The following values of elastic constant C13, elastic constant C12, formation energy and elastic constant C33 were computed for 10 crystals that contain germanium. All calculations were performed with SevenNet-0 in SevenNet.

\begin{tabular}{lrrrr}
\hline
crystal & C13 (GPa) & C12 (GPa) & formation energy (eV/atom) & C33 (GPa) \\
\hline
Si2Ge3Sn (I-4m2) & 45.53 & 42.3 & 0.0262 & 84.0 \\
HfSi4Ge5 (I-4m2) & 71.03 & 55.2 & 0.1270 & 125.9 \\
CoNi2Ge6 (P-3m1) & 93.96 & 94.9 & -0.2106 & 135.4 \\
Co3Pt2Si3Ge2 (P3m1) & 105.42 & 123.8 & -0.0772 & 195.0 \\
Fe6Ge2B (P-62m) & 139.91 & 130.1 & -0.2382 & 285.6 \\
MgZnSiGeO6 (R3) & 77.26 & 141.9 & -2.1544 & 263.9 \\
Ti3Ir3Si2Ge (P-6) & 170.01 & 174.4 & -0.9211 & 227.3 \\
YTaSiGeO8 (I-4) & 112.50 & 192.9 & -2.6707 & 240.2 \\
Pt6SiGe2 (P-62m) & 162.91 & 200.9 & -0.4568 & 177.6 \\
Ru4SiGe (P-6m2) & 193.80 & 311.2 & -0.2107 & 314.9 \\
\hline
\end{tabular}

The formation energy ranges from −2.6707 eV/atom for YTaSiGeO8 to 0.1270 eV/atom for HfSi4Ge5. The elastic constant C12 and the formation energy are seen to move in opposite directions in most cases, so that crystals with a higher elastic constant C12 tend to show a lower formation energy. If Ru4SiGe is compared with MgZnSiGeO6, the tendency is seen to be reversed. The elastic constant C12 of Ru4SiGe (311.2 GPa) is higher than that of MgZnSiGeO6 (141.9 GPa), whereas its formation energy (−0.2107 eV/atom) is higher than that of MgZnSiGeO6 (−2.1544 eV/atom).